**Outward shift of the neighbours and maximum gap near the Fermi level of nitrogen vacancies in crystals that contain nitrogen**

Below are 10 nitrogen vacancies in crystals that contain nitrogen with their outward shift of the neighbours and maximum gap near the Fermi level, each calculated with r2SCAN using VASP.

| crystal | crystal structure | defect | mean outward shift of neighbours (Å) | max. gap near the Fermi level (eV) |
|---|---|---|---|---|
| Al3Ga2InN6 | Cm | N vacancy (site 1 of 6), cell of 23 atoms | -0.06 | 1.88 |
| Si3N4 | I-43d | N vacancy, cell of 27 atoms | -0.05 | 2.12 |
| Zr3Sn3N8 | R-3m | N vacancy (next to 3 Sn and 1 Zr), cell of 27 atoms | -0.03 | 0.82 |
| Al5GaN6 | P31m | N vacancy (site 2 of 3), cell of 35 atoms | -0.03 | 2.68 |
| YScIn2N4 | Pmm2 | N vacancy (site 3 of 4), cell of 31 atoms | 0.04 | 1.47 |
| Sc4InN5 | R-3m | N vacancy (site 2 of 3), cell of 29 atoms | 0.05 | 0.55 |
| BeSiN2 | Pna2_1 | N vacancy (site 2 of 2), cell of 31 atoms | 0.05 | 2.87 |
| YSc5N6 | P2/m | N vacancy (site 1 of 4), cell of 23 atoms | 0.07 | 0.49 |
| Sc3AlN4 | C2/m | N vacancy (next to 1 Al and 5 Sc), cell of 31 atoms | 0.07 | 0.55 |
| Sc3InN4 | Pm-3m | N vacancy (next to 6 Sc), cell of 31 atoms | 0.08 | 0.51 |

The N vacancy in Sc3InN4 has the largest outward shift of the neighbours in the table (0.08 Å), and the N vacancy in Al3Ga2InN6 has the smallest (-0.06 Å). The outward shift of the neighbours tends to be smaller where the maximum gap near the Fermi level is larger. One exception: the N vacancy in BeSiN2 has a larger maximum gap near the Fermi level than the N vacancy in Al3Ga2InN6 (2.87 eV against 1.88 eV), while its outward shift of the neighbours is larger (0.05 Å against -0.06 Å). The 5 crystals that contain scandium have a mean outward shift of the neighbours of 0.06 Å, the others one of -0.02 Å.